Here we give the density and volume per atom for 10 crystals of two elements. These are calculated values, obtained with PBE in the unnamed code. Keep in mind that the mean atomic mass is taken from the formula and is not an output of the calculations.

\begin{tabular}{lrrrr}
\hline
crystal & structure & density (g/cm³) & volume per atom (Å³) & mean atomic mass (u) \\
\hline
Ca3As & P6/mmm & 2.75 & 29.45 & 48.8 \\
MgO5 & P6/mmm & 3.01 & 9.60 & 17.4 \\
ZnSe & zinc blende & 5.09 & 23.55 & 72.2 \\
WSi4 & Im-3m & 5.49 & 17.93 & 59.2 \\
InSb & P3\_121 & 6.02 & 32.64 & 118.3 \\
Tl4Br & Im-3m & 7.39 & 40.34 & 179.5 \\
BBi & zinc blende & 8.66 & 21.07 & 109.9 \\
Lu4Pd & Pm-3m & 8.79 & 30.47 & 161.3 \\
W3Si2 & P4/mmm & 11.12 & 18.15 & 121.5 \\
AuBi & C2/m & 12.08 & 27.91 & 203.0 \\
\hline
\end{tabular}

Of all the crystals in the table, AuBi has the highest density (12.08 g/cm³) and Ca3As has the lowest density (2.75 g/cm³). On the whole, the higher the density, the higher the mean atomic mass. The trend has exceptions. W3Si2 has a higher density than Tl4Br (11.12 g/cm³ against 7.39 g/cm³), yet its mean atomic mass, 121.5 u, is lower than that of Tl4Br, 179.5 u. One might expect Tl4Br to be denser than W3Si2, since its atoms are heavier. They also take up more room, however (40.34 Å³ per atom against 18.15 Å³), and this outweighs the extra mass.